Listed here are the maximum shift of a host atom and defect formation energy of 19 carbon interstitials, each value calculated with PBE in GPAW 26.7.0.

| crystal | crystal structure | defect | max. shift of a host atom (Å) | defect formation energy (eV) |
|---|---|---|---|---|
| Si4GeC5 | I-4m2 | C interstitial, cell of 51 atoms | 0.65 | 6.155 |
| Si5SnC6 | P3m1 | C interstitial, cell of 37 atoms | 0.61 | 5.213 |
| Si4SnC5 | R3m | C interstitial, cell of 31 atoms | 0.74 | 5.158 |
| SiSnC2 | P3m1 | C interstitial, cell of 37 atoms | 0.72 | 3.724 |
| Si6Ge5C | P3m1 | C interstitial, cell of 37 atoms | 0.43 | 3.491 |
| TiVC2 | R-3m | C interstitial, cell of 29 atoms | 1.62 | 3.001 |
| TiSiC2 | R3m | C interstitial, cell of 29 atoms | 1.17 | 2.659 |
| Ge | R-3 | C interstitial, cell of 33 atoms | 0.85 | 2.639 |
| SiGe2C | P3m1 | C interstitial, cell of 37 atoms | 0.69 | 2.511 |
| SiAs2 | Pa-3 | C interstitial, cell of 25 atoms | 0.75 | 2.443 |
| Ge7C | P-43m | C interstitial, cell of 33 atoms | 0.66 | 2.206 |
| AlPtMo6 | Pm-3 | C interstitial, cell of 33 atoms | 0.39 | 2.178 |
| Si4Ge3C | P-43m | C interstitial, cell of 33 atoms | 0.70 | 2.010 |
| AlCu | R-3m | C interstitial, cell of 33 atoms | 0.13 | 1.906 |
| MoSiC2 | P3m1 | C interstitial, cell of 33 atoms | 0.75 | 1.858 |
| MoSi3C4 | P3m1 | C interstitial, cell of 33 atoms | 0.39 | 1.851 |
| Li | bcc | C interstitial, cell of 55 atoms | 0.79 | 1.641 |
| Si2GeC | P-4m2 | C interstitial, cell of 33 atoms | 0.68 | 0.750 |
| Pd | fcc | C interstitial, cell of 28 atoms | 0.05 | 0.539 |

I see no clear relation between the maximum shift of a host atom and the defect formation energy in this table. The maximum shift of a host atom ranges from 0.05 Å for the C interstitial in Pd to 1.62 Å for the C interstitial in TiVC2. A similar maximum shift of a host atom does not mean a similar defect formation energy here: the C interstitial in Si4GeC5 (0.65 Å) and the C interstitial in Ge7C (0.66 Å) have a defect formation energy of 6.155 eV and 2.206 eV. The defects carry no charge, and each energy assumes that atoms are exchanged with the pure elements.